# Calculated degree of spin polarisation near the Fermi level and maximum atomic spin moment for crystals of four elements

Let's start with the table. It has 11 crystals of four elements, and the degree of spin polarisation near the Fermi level and maximum atomic spin moment for each come from calculations with LDA in SIESTA 5.4.2. The structures weren't relaxed again. They had been relaxed with PBEsol before.

| crystal | degree of spin polarisation (%) | max. spin moment of an atom (μB) |
|---|---|---|
| K2MnCoF6 (P4/mmm) | 71.3 | 4.41 |
| Mn3Cu2PtSb3 (P3m1) | 17.8 | 4.08 |
| Ba2FeWO6 (Fm-3m) | 100.0 | 3.58 |
| MnFeNiPd (Pmm2) | 36.6 | 3.17 |
| MnFe3NiPt3 (P2/m) | 22.7 | 3.06 |
| Fe3CoNiPt3 (P2/m) | 44.4 | 2.75 |
| Sr2FeCoO6 (Fm-3m) | 62.6 | 2.56 |
| MnFeCo3Ni3 (P4mm) | 16.3 | 2.55 |
| MnFe2Co3Ni2 (Pmmm) | 2.6 | 2.50 |
| Li2VGaO4 (C2/m) | 99.8 | 1.76 |
| CoNiPd2O4 (P2/m) | 22.8 | 0.32 |

The maximum atomic spin moment spans from 0.32 μB for CoNiPd2O4 up to 4.41 μB for K2MnCoF6. So here the degree of spin polarisation near the Fermi level doesn't follow the maximum atomic spin moment in any obvious way. Compare Sr2FeCoO6 and MnFeCo3Ni3. Their maximum atomic spin moment is nearly the same, 2.56 μB and 2.55 μB, but their degree of spin polarisation near the Fermi level differs clearly, 62.6 % against 16.3 %. For the maximum atomic spin moment, the 4 crystals that contain oxygen give a mean of 2.06 μB, and all the others a mean of 3.22 μB. It is worth keeping in mind that some of these crystals exist only on paper. The calculations say nothing about whether each one can actually be made.